Below are the distance to the site's neighbours and change in volume per atom of 17 point defects in crystals that contain selenium, all calculated with PET-OMat-S using UPET 0.3.1.

```
crystal,crystal structure,defect,mean distance to neighbours (Å),change in volume (%)
Pb2SeS,P4/mmm,10% As,3.0137,1.1
AlInHgSe2S2,C2,"Sb-doped, cell of 35 atoms",2.7256,0.6
TiSe,NiAs type,"Zr-doped, cell of 36 atoms",2.6738,1.1
Pb4TeSeS2,R3m,"Br-doped, cell of 32 atoms",3.2528,1.4
Mg2ZnSe2S,Cmc2_1,"As-doped, cell of 48 atoms",2.4961,0.3
Ga4FeAgSe8,C2,"Br-doped, cell of 28 atoms",2.7781,1.7
YSe,I4/mmm,"I-doped, −2.4% biaxial strain in the (001) plane, cell of 32 atoms",2.9980,0.7
CdPbTeSe,R3m,"P-doped, +3% biaxial strain in the (0001) plane, cell of 28 atoms",2.8039,-1.0
Zn6TeSeS4,P3m1,"Sb-doped, cell of 48 atoms",2.5827,-0.4
Ge2TeSe,R3m,"Bi-doped, cell of 28 atoms",3.0116,0.6
CdSe,wurtzite,4.17% Zn,2.5198,-0.9
MnSe,rock salt,"Ga-doped, cell of 28 atoms",2.8166,1.2
Ga2TeSe2,I4_1md,"As-doped, cell of 30 atoms",2.4627,-0.6
Cd2TeSe,P3m1,"Sb-doped, cell of 36 atoms",2.7508,0.2
ZnSe,wurtzite,"16.7% Cu, +2% biaxial strain in the (0001) plane",2.4328,-0.6
GeSeS,Cc,25% Ga,2.3849,-3.9
Cd4Hg2Se5S,P3m1,"Bi-doped, cell of 36 atoms",2.8595,1.7
```

The largest distance to the site's neighbours in the table belongs to Br-doped Pb4TeSeS2 (3.2528 Å), the smallest to GeSeS with 25% Ga (2.3849 Å). Crystals with a larger change in volume per atom mostly have a larger distance to the site's neighbours as well. Against this trend, As-doped Mg2ZnSe2S has a distance to the site's neighbours of 2.4961 Å, which is smaller than the 2.8039 Å of P-doped CdPbTeSe, although its change in volume per atom of 0.3 % is larger than the -1.0 % of P-doped CdPbTeSe. The 3 crystals that contain lead have a mean distance to the site's neighbours of 3.0235 Å, the others a mean of 2.6781 Å.